The table below lists Poisson's ratio, Debye temperature and elastic constant C12 for 9 crystals that contain zirconium. These are calculated values, obtained with MACE-MPA-0 using MACE 0.3.16.

```
crystal    structure  Poisson's ratio  elastic Debye temperature (K)  C12 (GPa)
Sr2ZrHfO6     P4/mmm           0.2552                          526.6      77.34
ZrHfO4         I-4m2           0.3897                          337.6     104.02
Zr6FeS2        P-62m           0.3413                          358.6     111.64
ZrTeO          P2_13           0.3810                          276.5     121.26
Zr3Mo2Si3   P6_3/mcm           0.3009                          445.6     135.09
Zr5CN4          I4/m           0.2453                          658.7     136.56
ZrHf2VN4        P3m1           0.2628                          538.3     141.70
ZrTiO4          R-3m           0.3409                          605.2     161.01
Zr2Hf2CN3       P3m1           0.2616                          537.9     161.74
```

Zr5CN4 has the highest Debye temperature, at 658.7 K, while ZrTeO has the lowest, at 276.5 K. If you compare Debye temperatures and Poisson's ratios, the crystals with the higher Debye temperatures mostly have the lower Poisson's ratios. An example that does not fit is ZrTiO4 against Sr2ZrHfO6: 605.2 K against 526.6 K in Debye temperature, but 0.3409 against 0.2552 in Poisson's ratio, so the Poisson's ratio of ZrTiO4 is higher. Among the crystals, 3 contain nitrogen. Their average Debye temperature is 578.3 K, against 425.0 K for the rest of the table.